### Table of mean nearest-neighbour distance, Debye temperature, bulk modulus and longitudinal speed of sound, crystals of three elements

Calculated values of mean nearest-neighbour distance, Debye temperature, bulk modulus and longitudinal speed of sound follow for 13 crystals of three elements. Method: PBEsol. Program: VASP 6.6.1.

| crystal | structure | mean nearest-neighbour distance (Å) | elastic Debye temperature (K) | bulk modulus (GPa) | longitudinal speed of sound (km/s) |
|---|---|---|---|---|---|
| K2CuBr4 | P4/mmm | 2.68 | 146.52 | 11.1 | 2.4 |
| K3LiI4 | Pm-3m | 3.41 | 139.61 | 13.6 | 2.6 |
| TaNbTe8 | P422 | 2.87 | 182.50 | 38.9 | 3.0 |
| ZnHg3Te4 | P-43m | 2.71 | 150.76 | 43.9 | 2.9 |
| Al4BiSb3 | Pmm2 | 2.68 | 256.87 | 51.2 | 4.3 |
| Sc2CuAg | P4/mmm | 2.86 | 311.44 | 94.3 | 4.9 |
| WMoO6 | Amm2 | 1.80 | 467.93 | 145.2 | 6.4 |
| TiNbSi4 | Amm2 | 2.50 | 620.40 | 154.5 | 7.7 |
| Ti2AlRu | P4/mmm | 2.68 | 400.18 | 160.7 | 6.1 |
| Sc4AlN5 | I4/m | 2.16 | 918.09 | 221.3 | 10.1 |
| ScHfB4 | Pmmm | 2.04 | 849.45 | 233.0 | 8.5 |
| TaNbW2 | Pmmm | 2.77 | 296.46 | 258.6 | 4.8 |
| MnFe2Co | P3m1 | 2.38 | 668.70 | 313.5 | 7.6 |

In most cases, a higher bulk modulus goes with a higher Debye temperature. TaNbW2 and TiNbSi4 go against this. TaNbW2 has the higher bulk modulus (258.6 GPa against 154.5 GPa), yet its Debye temperature is lower: 296.46 K against 620.40 K.

The same kind of exception occurs for MnFe2Co and Sc4AlN5. MnFe2Co has the higher bulk modulus, 313.5 GPa compared with 221.3 GPa. Its Debye temperature, however, is lower, 668.70 K compared with 918.09 K. The bulk modulus ranges from 11.1 GPa for K2CuBr4 to 313.5 GPa for MnFe2Co.